**Crystals of space group I4/mmm, calculated volumes per atom**

Listed are 11 crystals of space group I4/mmm with their volumes per atom, as calculated with PBE in the unnamed code. The mean atomic mass column follows directly from each formula and was not calculated.

\begin{tabular}{lrr}
\hline
crystal & volume per atom (Å³) & mean atomic mass (u) \\
\hline
RuW2 & 15.60 & 156.2 \\
TiTl2 & 23.66 & 152.2 \\
InTe2 & 32.49 & 123.3 \\
Rh & 14.04 & 102.9 \\
Y & 32.50 & 88.9 \\
In2O & 27.02 & 81.9 \\
TiMo2Ge6 & 15.64 & 75.1 \\
CeHf3O8 & 11.64 & 67.0 \\
Ni & 11.01 & 58.7 \\
NiO & 9.57 & 37.3 \\
ZrH5 & 8.56 & 16.0 \\
\hline
\end{tabular}

In most cases, the mean atomic mass increases as the volume per atom does. Y departs from this. Its volume per atom is larger than that of RuW2 (32.50 Å³ against 15.60 Å³), yet its mean atomic mass is lower (88.9 u against 156.2 u). For RuW2 and TiMo2Ge6, the volume per atom is nearly equal (15.60 Å³, 15.64 Å³), whereas the mean atomic mass is clearly not (156.2 u, 75.1 u).